Using r2SCAN in VASP, we obtained the density of states near the Fermi level and maximum shift of a host atom of 14 point defects in crystals that contain titanium. The table shows them.

```
crystal	crystal structure	defect	DOS within 0.4 eV of the Fermi level (states/eV per atom)	max. shift of a host atom (Å)
Hf2TiC2N	I4mm	C vacancy (next to 5 Hf and 1 Ti), cell of 29 atoms	0.242	0.15
Ti2N	P4_2/mnm	H interstitial, cell of 25 atoms	0.445	0.02
HfTiMo2Si4	Pm	N interstitial, cell of 33 atoms	0.502	0.42
Zr2Ti2CN3	R3m	N vacancy (next to 3 Ti and 3 Zr), cell of 31 atoms	0.336	0.10
TiTaAl6	P4/mmm	Al vacancy (next to 8 Al and 4 Ti), cell of 31 atoms	0.391	0.04
TiB2	P6/mmm	N interstitial, cell of 25 atoms	0.191	0.14
Ti2Cd	I4/mmm	Cd vacancy, cell of 26 atoms	0.719	0.12
TiTa2C3	Immm	H interstitial, cell of 31 atoms	0.275	0.15
TiTaCN	R3m	Ti vacancy, cell of 27 atoms	0.245	0.15
TiRu	CsCl type	Ti-on-Ru antisite, cell of 32 atoms	0.442	0.03
Ti	fcc	Ti vacancy, cell of 26 atoms	1.496	0.06
Ti4As3	I-43d	Ti-on-As antisite, cell of 28 atoms	0.761	0.12
TiNbC2	P4/mmm	Ti-on-Nb antisite, cell of 32 atoms	0.276	0.02
Hf2TiCN2	P3m1	Ti vacancy, cell of 23 atoms	0.154	0.11
```

The 3 crystals that contain hafnium have a mean maximum shift of a host atom of 0.23 Å. The others have a mean of 0.09 Å. No clear trend connects the maximum shift of a host atom with the density of states near the Fermi level in this set.